Calculated maximum gap near the Fermi level, maximum shift of a host atom and outward shift of the neighbours for point defects in crystals that contain tellurium

The table lists maximum gap near the Fermi level, maximum shift of a host atom and outward shift of the neighbours for 18 point defects in crystals that contain tellurium. All values were calculated with r2SCAN in the unnamed plane-wave code.

```
crystal,crystal structure,defect,max. gap near the Fermi level (eV),max. shift of a host atom (Å),mean outward shift of neighbours (Å)
Bi2Sb4Te9,–,"Te vacancy (site 8 of 9), sheet, cell of 29 atoms",0.8,0.45,-0.112
Zn7Te4S3,Imm2,"S vacancy (site 1 of 2), cell of 27 atoms",1.1,0.80,-0.104
ZnCdTeSe,Cm,"Se vacancy (next to 3 Cd and 1 Zn), cell of 23 atoms",0.6,0.93,-0.213
ScBiSb2Te6,–,"Te vacancy (site 2 of 6), sheet, cell of 19 atoms",0.4,0.28,-0.016
Li4Nb3Mn3Te2O16,Cm,"Li vacancy (site 2 of 4), cell of 27 atoms",0.6,0.22,0.135
SiTe2,–,"Si vacancy, sheet, cell of 23 atoms",1.3,1.12,-0.297
Bi2Sb2Te5Se,Cm,"Bi vacancy (next to 2 Se and 4 Te), cell of 29 atoms",0.7,0.71,0.166
Zn5CdTeSe5,Cm,"Zn vacancy (site 3 of 5), cell of 35 atoms",1.6,0.20,-0.077
CdAg2GeTe4,I-4,"Ge-on-Cd antisite, cell of 32 atoms",0.4,0.36,0.009
SrRuTeO6,P312,"O vacancy, cell of 26 atoms",0.6,0.24,-0.073
Zn2Cd3TeSe4,Imm2,"Se vacancy (next to 3 Cd and 1 Zn), cell of 29 atoms",1.3,0.74,-0.332
Bi3SbTe5Se,–,"Te vacancy (site 5 of 5), sheet, cell of 19 atoms",0.6,0.30,-0.097
CdHgTeS,P-4m2,"Hg vacancy, cell of 31 atoms",0.6,0.95,-0.224
SnPbTeS,R3m,"Te vacancy, cell of 27 atoms",0.7,0.73,-0.173
Mg2Zn3TeSe4,R3m,"Te-on-Se antisite (site 4 of 4), cell of 40 atoms",1.2,0.15,0.141
BeTeO4,I-4,"O vacancy, cell of 29 atoms",2.5,0.51,0.141
MgMnTeO6,P312,"O vacancy, cell of 26 atoms",1.1,0.26,0.060
ZnCd3Te2Se2,P3m1,"Te-on-Se antisite (next to 3 Cd and 1 Zn), cell of 32 atoms",0.6,0.13,0.124
```

Crystals with a larger maximum shift of a host atom mostly have a smaller outward shift of the neighbours. The tendency does not hold for every pair. For the Bi vacancy in Bi2Sb2Te5Se, the maximum shift of a host atom is larger than for the Zn vacancy in Zn5CdTeSe5 (0.71 Å and 0.20 Å), but the outward shift of the neighbours is larger (0.166 Å and -0.077 Å). Averaged over the 4 crystals that contain oxygen, the outward shift of the neighbours is 0.066 Å. Averaged over the others, it is -0.086 Å. The outward shift of the neighbours is largest for the Bi vacancy in Bi2Sb2Te5Se (0.166 Å) and smallest for the Se vacancy in Zn2Cd3TeSe4 (-0.332 Å).